### Crystals that contain titanium and their calculated elastic constant C44 and effective electron mass

The following table summarizes the elastic constant C44 and effective electron mass calculated for 9 crystals that contain titanium, where every calculation used PBEsol in SIESTA 5.4.2.

\begin{tabular}{lrr}
\hline
crystal & C44 (GPa) & electron mass (mₑ) \\
\hline
HfTiS4 (I-4) & 11 & 1.187 \\
TiO2 (fluorite) & 31 & 0.659 \\
TiSnS4 (I-4) & 16 & 0.616 \\
TiInAu (half-Heusler) & 57 & 0.563 \\
TiAlAu (half-Heusler) & 72 & 0.563 \\
TiO2 (I4\_1/amd) & 46 & 0.538 \\
SrTiO3 (cubic perovskite) & 120 & 0.525 \\
Ba2TiPbO6 (Fm-3m) & 83 & 0.358 \\
TiSnPb2O6 (Fm-3m) & 68 & 0.289 \\
\hline
\end{tabular}

Across the table, the elastic constant C44 generally runs opposite to the effective electron mass: where the effective electron mass is larger, the elastic constant C44 is usually lower. This trend does not hold for every pair, however. Of SrTiO3 and TiSnPb2O6, SrTiO3 has the larger effective electron mass (0.525 mₑ against 0.289 mₑ), yet its elastic constant C44 (120 GPa) is higher than that of TiSnPb2O6 (68 GPa). Of all entries, HfTiS4 shows the largest effective electron mass, 1.187 mₑ, and TiSnPb2O6 the smallest, 0.289 mₑ.